This data set lists the density of states near the Fermi level and mean nearest-neighbour distance of 8 films that contain phosphorus, all calculated with PBE in CP2K.

```
crystal          crystal structure                     film  DOS within 0.2 eV of the Fermi level (states/eV per atom)  mean nearest-neighbour distance (Å)
AlB2P3(10-10)                    –   8 Å, Al at the surface                                                      0.275                               2.0241
NbPS(001)                     Immm                    5.9 Å                                                      0.477                               2.4582
Ge2As3P5(11-20)                  –   9 Å, Ge at the surface                                                      0.507                               2.4092
InP(110)                         –  10 Å, In at the surface                                                      0.517                               2.7023
WP(100)                          –    9 Å, P at the surface                                                      0.564                               2.4481
W3P2C(100)                       –    9 Å, C at the surface                                                      0.617                               2.3037
Cr2AsP(010)                      –    7 Å, P at the surface                                                      0.650                               2.4018
ScCu2PS2(100)               I4/mmm                    7.3 Å                                                      0.747                               2.3446
```

The highest density of states near the Fermi level in the table belongs to ScCu2PS2(100), at 0.747 states/eV per atom. The lowest belongs to AlB2P3(10-10), at 0.275 states/eV per atom. Comparing the density of states near the Fermi level with the mean nearest-neighbour distance across the table, no clear pattern appears.